The mean nearest-neighbour distance, surface energy, ionisation energy and electron affinity of 15 films that contain bismuth were calculated with PBEsol in the unnamed code and are gathered in the table that follows.

| crystal | crystal structure | film | mean nearest-neighbour distance (Å) | surface energy (J/m²) | ionisation energy (eV) | electron affinity (eV) |
|---|---|---|---|---|---|---|
| GaBiTeO6(11-20) | P312 | 5.2 Å | 1.9011 | 1.04 | 7.278 | 5.13 |
| SrBiClO2(100) | Cmcm | 5.7 Å | 2.3592 | 0.79 | 6.112 | 3.81 |
| BiVO4(101) | I4_1/a | 14.0 Å | 1.8044 | 0.45 | 5.991 | 3.71 |
| InBiO3(11-20) | R3c | 8.8 Å | 2.1251 | 0.99 | 5.825 | 3.87 |
| SrAgBiSe3(010) | P2_1/m | 10.4 Å | 2.7236 | 0.52 | 5.449 | 4.03 |
| Bi2Se3(001) | Pnma | 11.4 Å | 2.7311 | 0.28 | 5.426 | 4.34 |
| Ba2FeBiO6(110) | Fm-3m | 5.8 Å | 1.9933 | 0.59 | 5.011 | 4.16 |
| Ga4CdBi4S(010) | R3m | 4.4 Å | 2.5875 | 0.31 | 4.562 | 3.70 |
| TlBiTe2(11-20) | R-3m | 9.0 Å | 3.0106 | 0.33 | 4.486 | 3.91 |
| K2BiSbTe4(010) | C2/m | 8.9 Å | 3.0167 | 0.29 | 4.396 | 3.20 |
| Li9Bi2Sb(001) | Immm | 7.0 Å | 2.7247 | 0.62 | 4.108 | 3.63 |
| Sr2ZnBiP(010) | P2_1/m | 4.5 Å | 2.5426 | 0.71 | 3.961 | 2.89 |
| BaSrBiCl(110) | P4/mmm | 13.2 Å | 3.2189 | 0.26 | 3.294 | 3.00 |
| LaNiBi(110) | half-Heusler | 4.7 Å | 2.4978 | 0.91 | 3.287 | 2.68 |
| Ca4Bi2O(100) | I4/mmm | 9.4 Å | 2.6692 | 0.86 | 3.063 | 2.82 |

There is a broad tendency for the mean nearest-neighbour distance to move opposite to the surface energy, so that a higher surface energy mostly comes with a smaller mean nearest-neighbour distance. Among the crystals that break the pattern are Ca4Bi2O(100) and BiVO4(101), where a higher surface energy for Ca4Bi2O(100) (0.86 J/m² against 0.45 J/m²) goes with a larger mean nearest-neighbour distance (2.6692 Å against 1.8044 Å). Li9Bi2Sb(001) and Ga4CdBi4S(010) likewise run against the tendency, since Li9Bi2Sb(001) combines the higher surface energy of the two, 0.62 J/m² versus 0.31 J/m², with a mean nearest-neighbour distance of 2.7247 Å that is larger than the 2.5875 Å found for Ga4CdBi4S(010). The mean nearest-neighbour distance ranges from 1.8044 Å for BiVO4(101) to 3.2189 Å for BaSrBiCl(110).